For 20 point defects in crystals that contain tantalum, the distance to the site's neighbours and change in volume per atom below were computed with r2SCAN+D3(BJ) using the unnamed code.

| crystal | crystal structure | defect | mean distance to neighbours (Å) | change in volume (%) |
|---|---|---|---|---|
| TaNb3Se4S4 | P3m1 | 25% N | 2.09 | -4.847 |
| TaW3Te2S6 | P3m1 | As-doped, cell of 36 atoms | 2.76 | -1.252 |
| TaS2 | R-3m | O-doped, cell of 24 atoms | 2.08 | -1.227 |
| Ta2O5 | Cmmm | 10% H | 1.91 | -0.335 |
| TaTe4 | P4/mcc | W-doped, cell of 40 atoms | 2.84 | -0.234 |
| TaAl4Ir5 | P4/mmm | Ti-doped, cell of 40 atoms | 2.84 | -0.211 |
| TaWSe2S2 | P3m1 | 12.5% As | 2.60 | -0.199 |
| Ta2Sn3Se10 | C2/m | In-doped, cell of 30 atoms | 2.74 | 0.158 |
| LiTaO3 | R3c | Al-doped, cell of 40 atoms | 1.94 | 0.398 |
| Ta2W2TeS7 | P3m1 | Nb-doped, cell of 48 atoms | 2.59 | 0.580 |
| HfTa2C3 | I4/mmm | B-doped, cell of 30 atoms | 2.27 | 0.594 |
| Ta2Si | I4/mcm | Hf-doped, cell of 24 atoms | 3.02 | 0.790 |
| TaW2MoS8 | Pmm2 | 25% Nb | 2.45 | 1.040 |
| Ba3SrTa2O9 | P6_3/m | S-doped, cell of 30 atoms | 2.66 | 1.796 |
| TaSe2 | P6_3/mmc | I-doped, cell of 24 atoms | 2.86 | 1.934 |
| TaWMoS6 | P3m1 | Te-doped, cell of 36 atoms | 2.71 | 2.145 |
| Ba3TiTa2O9 | P-3m1 | S-doped, cell of 45 atoms | 2.33 | 2.561 |
| TaBiO4 | P-1 | S-doped, cell of 24 atoms | 2.44 | 3.788 |
| TaGaO4 | P2/c | 6.25% S | 2.30 | 4.638 |
| YTaO4 | P2/c | 6.25% Se | 2.46 | 11.485 |

The change in volume per atom ranges from -4.847 % for TaNb3Se4S4 with 25% N to 11.485 % for YTaO4 with 6.25% Se. Sorting by change in volume per atom gives no clear order in distance to the site's neighbours. Mean change in volume per atom: 3.476 % for the 7 crystals that contain oxygen, -0.056 % for the rest.